Calculated maximum shift of a host atom and defect formation energy for boron interstitials in crystals that contain boron

This entry collects maximum shift of a host atom and defect formation energy for 8 boron interstitials in crystals that contain boron. None of the values is measured: I calculated all of them in UPET 0.3.1 with PET-MAD-S 1.6.

```
crystal  crystal structure                            defect  max. shift of a host atom (Å)  defect formation energy (eV)
MoB4                  Immm  B interstitial, cell of 26 atoms                            0.9                         1.692
WB2               P6_3/mmc  B interstitial, cell of 49 atoms                            0.1                         3.249
RuB2                  Pmmn  B interstitial, cell of 25 atoms                            0.1                         2.753
ZrB2                P6/mmm  B interstitial, cell of 25 atoms                            0.7                         5.680
Mo3B2               P4/mbm  B interstitial, cell of 31 atoms                            0.4                         2.287
PtRh5B6                R32  B interstitial, cell of 25 atoms                            0.1                         2.696
ZrNb3B8             P6/mmm  B interstitial, cell of 25 atoms                            0.3                         5.175
LaB2C2              P4/mbm  B interstitial, cell of 31 atoms                            0.2                         1.438
```

The highest defect formation energy in the table belongs to the B interstitial in ZrB2 (5.680 eV), the lowest to the B interstitial in LaB2C2 (1.438 eV). Sorting the crystals by maximum shift of a host atom brings no clear order into their defect formation energy.

The defect energies are for neutral defects, with atoms exchanged with the pure elements.